Here we give the densities for 12 crystals that contain osmium. These are calculated values, obtained with LDA in GPAW. Unlike the other columns, the mean atomic mass comes from the formula alone, not from the calculations.

| crystal | structure | mean atomic mass (u) | density (g/cm³) |
|---|---|---|---|
| Os7Re | P-6m2 | 189.73 | 23.1 |
| OsSb2 | Pnnm | 144.58 | 11.6 |
| ZrOs | CsCl type | 140.73 | 14.0 |
| LuOs2Si2 | I4/mmm | 122.32 | 12.9 |
| TiOs | CsCl type | 119.05 | 14.1 |
| OsAsS | P2_1/c | 99.07 | 10.4 |
| OsAsP | P2/m | 98.71 | 10.6 |
| CeOs4P12 | Im-3 | 74.87 | 8.2 |
| OsO2 | rutile | 74.08 | 12.2 |
| Al4RuOs | Cmmm | 66.54 | 8.2 |
| Al4Co3Os | Im-3m | 59.37 | 8.5 |
| Fe3OsC4 | R3 | 50.73 | 9.8 |

- On the whole, the higher the density, the higher the mean atomic mass.
- Compare TiOs and OsSb2. The density of TiOs (14.1 g/cm³) is higher than that of OsSb2 (11.6 g/cm³), but the mean atomic mass of TiOs (119.05 u) is lower than that of OsSb2 (144.58 u).
- For OsSb2 the volume per atom is 20.697 Å³, while for TiOs it is 14.004 Å³. This difference is why OsSb2 is the less dense crystal, even though its atoms are heavier.

With LDA, volumes usually come out slightly smaller than measured ones, so the densities are slightly too high.